### Computed electron affinity, minimum direct gap and mean nearest-neighbour distance across films with (11-20) faces that contain arsenic

The table below lists the electron affinity, minimum direct gap and mean nearest-neighbour distance of 13 films with (11-20) faces that contain arsenic, all calculated with PBEsol in VASP.

```
crystal            crystal structure                    film  electron affinity (eV)  minimum direct gap (eV)  mean nearest-neighbour distance (Å)
GaInSbAs(11-20)                  R3m                   4.3 Å                    3.75                    1.439                                2.525
Ga4InAs2P3(11-20)                R3m                   4.0 Å                    3.75                    1.844                                2.339
Al5SbAs4(11-20)                  R3m                   4.1 Å                    3.80                    1.880                                2.427
GaIn4As4P(11-20)                 R3m                   8.4 Å                    4.01                    1.000                                2.536
Ga3Sb2As(11-20)                 P3m1                   8.5 Å                    4.02                    0.897                                2.540
Al3In2As5(11-20)                 R3m                   8.3 Å                    4.13                    1.388                                2.480
B3SbAs2(11-20)                  P3m1                   3.5 Å                    4.20                    1.373                                2.012
In2AsP(11-20)                   P3m1                   6.3 Å                    4.28                    1.366                                2.552
Ga2AsN(11-20)                      –  7 Å, As at the surface                    4.37                    0.623                                2.031
Mg2AsCl(11-20)                   R3m                   8.7 Å                    4.42                    0.908                                2.474
AlAs(11-20)                 wurtzite                   6.0 Å                    4.54                    1.309                                2.435
GaIn4As5(11-20)                  R3m                   6.4 Å                    4.60                    0.675                                2.575
Al2GaAs2P(11-20)                P3m1                   5.9 Å                    5.09                    0.411                                2.394
```

For the 4 crystals in the table that contain antimony, the electron affinity averages 3.94 eV. The other crystals have a mean electron affinity of 4.35 eV. Crystals with a larger electron affinity tend to have a smaller minimum direct gap. You can see an exception in B3SbAs2(11-20) and GaIn4As4P(11-20): B3SbAs2(11-20) has the larger electron affinity of the two, 4.20 eV compared with 4.01 eV, and still its minimum direct gap (1.373 eV) is larger than that of GaIn4As4P(11-20) (1.000 eV).